**Calculated maximum atomic spin moment and mean nearest-neighbour distance for crystals of three elements**

This table covers maximum atomic spin moment and mean nearest-neighbour distance for 9 crystals of three elements. The numbers come from calculations. They were run in the unnamed plane-wave code with r2SCAN+D3(BJ)-ATM. The atomic mass values are not results of the calculations. They follow from the composition in the formula.

```
crystal,structure,max. spin moment of an atom (μB),mean nearest-neighbour distance (Å),mean atomic mass (u)
GdZnTl,P6_3/mmc,7.269,2.89,142.34
Mg4VO5,I4/m,2.353,2.08,22.82
MgTiPt2,P4/mmm,0.554,2.74,115.58
Ir3WO8,Immm,0.359,1.96,74.04
GaCuO2,P3m1,0.131,1.89,41.32
DyZnTl,P6_3/mmc,4.921,2.87,144.09
VPO4,Cmcm,1.524,1.60,24.32
NaNdS2,R-3m,2.999,2.85,57.84
Ti3WO8,Immm,0.583,1.96,37.95
```

The mean nearest-neighbour distance tends to follow the maximum atomic spin moment. Crystals whose maximum atomic spin moment is larger mostly have a mean nearest-neighbour distance that is larger. Not every pair fits. VPO4 has the larger maximum atomic spin moment, 1.524 μB compared with 0.359 μB for Ir3WO8. Its mean nearest-neighbour distance, 1.60 Å, is smaller than the 1.96 Å of Ir3WO8. Averages help here. The 5 crystals that contain oxygen reach a mean maximum atomic spin moment of 0.990 μB. The rest give a mean of 3.936 μB.